Using VASP with PBEsol, the effective hole mass, effective electron mass, density and maximum zone-centre phonon frequency without LO shift were calculated for 7 crystals that contain indium, and the results are collected in the table below.

| crystal | structure | hole mass (mₑ) | electron mass (mₑ) | density (g/cm³) | max. phonon at Γ, no LO shift (cm⁻¹) |
|---|---|---|---|---|---|
| GaIn4P5 | Imm2 | 0.13 | 0.058 | 4.682 | 349.6 |
| Al3In2As4P | Imm2 | 0.17 | 0.082 | 4.375 | 393.1 |
| LiInCd2Se4 | I-42m | 0.30 | 0.126 | 5.081 | 336.7 |
| In2Ge2O7 | Fd-3m | 1.82 | 0.186 | 6.944 | 782.2 |
| YIn2BiO6 | P-3m1 | 1.69 | 0.455 | 7.093 | 610.4 |
| Rb2ScInSe4 | I-42m | 1.57 | 0.534 | 4.574 | 268.7 |
| NbInO4 | P-4m2 | 1.55 | 0.684 | 6.742 | 651.2 |

The highest density is found for YIn2BiO6 and the lowest for Al3In2As4P, with values of 7.093 g/cm³ and 4.375 g/cm³. The effective hole mass and the density seem to follow each other: in most cases, a crystal with a larger effective hole mass also has a higher density.

An exception is Rb2ScInSe4: its effective hole mass is larger than that of LiInCd2Se4 (1.57 mₑ against 0.30 mₑ), yet its density is lower (4.574 g/cm³ against 5.081 g/cm³). The density of Rb2ScInSe4 is 4.574 g/cm³ and that of NbInO4 is 6.742 g/cm³, a clear difference, even though their effective hole mass is nearly the same (1.57 mₑ and 1.55 mₑ). Taking only the 3 crystals that contain oxygen, the mean density comes out as 6.926 g/cm³, compared with 4.678 g/cm³ for the remaining ones.